Each row is one of 10 point defects in crystals that contain platinum. The columns hold the change in volume per atom and distance to the site's neighbours. We calculated them in the unnamed code with rVV10.

```json
[
  {"crystal": "PtSnSe4", "crystal structure": "P-3m1", "defect": "Sb-doped, cell of 24 atoms", "change in volume (%)": 0.218, "mean distance to neighbours (Å)": 2.84},
  {"crystal": "Pt2Sn3S10", "crystal structure": "C2/m", "defect": "Cl-doped, cell of 45 atoms", "change in volume (%)": -0.081, "mean distance to neighbours (Å)": 2.80},
  {"crystal": "Pt3Se2S4", "crystal structure": "P-3m1", "defect": "8.33% Bi", "change in volume (%)": 2.704, "mean distance to neighbours (Å)": 2.77},
  {"crystal": "PtMoTe4", "crystal structure": "P-6m2", "defect": "Fe-doped, cell of 24 atoms", "change in volume (%)": -0.465, "mean distance to neighbours (Å)": 2.71},
  {"crystal": "Pt5Te2Se8", "crystal structure": "P3m1", "defect": "Sb-doped, cell of 45 atoms", "change in volume (%)": 0.476, "mean distance to neighbours (Å)": 2.70},
  {"crystal": "PtS2", "crystal structure": "CdI2 type", "defect": "2.78% Sb", "change in volume (%)": 0.238, "mean distance to neighbours (Å)": 2.66},
  {"crystal": "TiPt2SnSe8", "crystal structure": "P3m1", "defect": "Ga-doped, cell of 48 atoms", "change in volume (%)": -1.632, "mean distance to neighbours (Å)": 2.66},
  {"crystal": "Pt3SnSe4S4", "crystal structure": "P2/m", "defect": "12.5% Cl", "change in volume (%)": 1.423, "mean distance to neighbours (Å)": 2.66},
  {"crystal": "PtSnS4", "crystal structure": "P-3m1", "defect": "Sb-doped, cell of 24 atoms", "change in volume (%)": 2.511, "mean distance to neighbours (Å)": 2.64},
  {"crystal": "PdPt5Se12", "crystal structure": "C2/m", "defect": "As-doped, cell of 36 atoms", "change in volume (%)": -0.718, "mean distance to neighbours (Å)": 2.53}
]
```

There is no clear link between the distance to the site's neighbours and the change in volume per atom here. Of all crystals here, Sb-doped PtSnSe4 has the largest distance to the site's neighbours: 2.84 Å. As-doped PdPt5Se12 has the smallest distance to the site's neighbours: 2.53 Å.